This table covers 8 crystals of space group F-43m that contain chlorine. It shows lattice parameter a and band gap. Each value is a PBE result from Quantum ESPRESSO.

```
crystal,a (Å),band gap (eV)
TlClO4,7.80,4.6
RbKHfCl6,10.35,4.2
CsRbPtCl6,10.39,1.9
CsKSnCl6,10.49,2.5
CsRbHfCl6,10.58,4.2
CsRbZrCl6,10.60,3.6
CsRbInAgCl6,10.60,1.0
CsKAgSbCl6,10.78,1.3
```

Look at lattice parameter a and band gap side by side. A larger lattice parameter a usually comes with a smaller band gap. Take CsRbHfCl6 and CsRbPtCl6. CsRbHfCl6 has the larger lattice parameter a, 10.58 Å against 10.39 Å. But its band gap is larger, 4.2 eV against 1.9 eV. At the top of the range is CsKAgSbCl6, with the largest lattice parameter a: 10.78 Å. At the bottom is TlClO4, with 7.80 Å.